A table of calculated longitudinal speed of sound, Young's modulus and Debye temperature for crystals of space group Cmmm

For 6 crystals of space group Cmmm, the longitudinal speed of sound, Young's modulus and Debye temperature were computed at the MACE-MPA-0 level with MACE. The values are given in the table.

```
crystal   longitudinal speed of sound (km/s)  Young's modulus (GPa)  elastic Debye temperature (K)
TiNb                                    4.50                  42.94                            195
TiNbS4                                  5.90                  97.69                            390
TaMoO4                                  6.44                 195.31                            446
MoTe2O9                                 7.47                 222.09                            597
MnFe4Co3                                6.07                 233.18                            490
Zr2HfVN4                                6.69                 301.48                            549
```

The Young's modulus tended to rise with the Debye temperature. Against this tendency, the Debye temperature of MoTe2O9 (597 K) exceeded that of MnFe4Co3 (490 K), while the Young's modulus of MoTe2O9, at 222.09 GPa, was lower than that of MnFe4Co3, at 233.18 GPa. The highest Young's modulus in the table was found for Zr2HfVN4, at 301.48 GPa, and the lowest for TiNb, at 42.94 GPa.